Consider the following 7 crystals of space group Cmcm. Their net spin moment per atom, formation energy and volume per atom were calculated using VASP at the PBE+U level, and the results are given in the table. We should add that the mean atomic mass comes from the formula of each crystal rather than from the calculations.

| crystal | mean atomic mass (u) | net moment per atom (μB) | formation energy (eV/atom) | volume per atom (Å³) |
|---|---|---|---|---|
| HfTlCoF7 | 57.48 | 0.300 | -3.219 | 14.90 |
| KCr3Si2O9 | 26.35 | 0.000 | -2.709 | 12.82 |
| Ba4NaCrO6 | 60.03 | 0.250 | -2.552 | 18.93 |
| RbCrPtF7 | 46.55 | 0.400 | -2.338 | 15.67 |
| MnCd2OF4 | 46.47 | 0.625 | -2.335 | 16.68 |
| Cs3Fe2O4 | 63.82 | 0.778 | -1.541 | 22.38 |
| Rb2EuTl7 | 175.36 | 0.713 | -0.155 | 36.21 |

The formation energy and the net spin moment per atom broadly rise together: the crystals with a higher formation energy are, for the most part, those with a larger net spin moment per atom. This does not hold for every pair. Although the formation energy of KCr3Si2O9 (-2.709 eV/atom) is higher than that of HfTlCoF7 (-3.219 eV/atom), the net spin moment per atom of KCr3Si2O9 is smaller: 0.000 μB against 0.300 μB. Taking the 3 crystals that contain chromium on their own, we find a mean net spin moment per atom of 0.217 μB. For the remainder the mean is 0.604 μB. The net spin moment per atom is largest for Cs3Fe2O4 (0.778 μB) and smallest for KCr3Si2O9 (0.000 μB).